## Calculated maximum zone-centre phonon frequency without LO shift, density of states near the Fermi level, minimum optical phonon frequency and mean nearest-neighbour distance of crystals that contain nickel

The table lists the maximum zone-centre phonon frequency without LO shift, density of states near the Fermi level, minimum optical phonon frequency and mean nearest-neighbour distance of 9 crystals that contain nickel, calculated with WC in SIESTA.

\begin{tabular}{lrrrrr}
\hline
crystal & structure & max. phonon at Γ, no LO shift (cm⁻¹) & DOS within 0.2 eV of the Fermi level (states/eV per atom) & min. optical phonon at Γ (cm⁻¹) & mean nearest-neighbour distance (Å) \\
\hline
NiSi2 & fluorite & 334.1 & 0.3 & 312.4 & 2.3451 \\
ZnNi & P4/mmm & 265.9 & 0.3 & 237.4 & 2.4746 \\
Al2NiRu & P4/mmm & 391.0 & 0.4 & 169.5 & 2.5394 \\
NiMo & WC type & 267.5 & 1.0 & 163.9 & 2.6247 \\
NiPdO2 & R-3m & 632.8 & 0.6 & 141.8 & 1.9384 \\
Ni2AuSn & F-43m & 195.8 & 0.6 & 137.3 & 2.6717 \\
NiRu3 & P-6m2 & 276.9 & 1.0 & 126.9 & 2.5747 \\
NiRuGe2 & P4/mmm & 269.7 & 0.5 & 118.4 & 2.5659 \\
NiAuB & Pmn2\_1 & 590.4 & 0.2 & 80.6 & 2.0791 \\
\hline
\end{tabular}

- A larger mean nearest-neighbour distance tends to go with a lower maximum zone-centre phonon frequency without LO shift.
- NiRu3 is an exception: its mean nearest-neighbour distance is larger than that of ZnNi (2.5747 Å against 2.4746 Å), yet its maximum zone-centre phonon frequency without LO shift is higher (276.9 cm⁻¹ against 265.9 cm⁻¹).
- Of these crystals, Ni2AuSn has the largest mean nearest-neighbour distance, at 2.6717 Å, and NiPdO2 the smallest mean nearest-neighbour distance, at 1.9384 Å.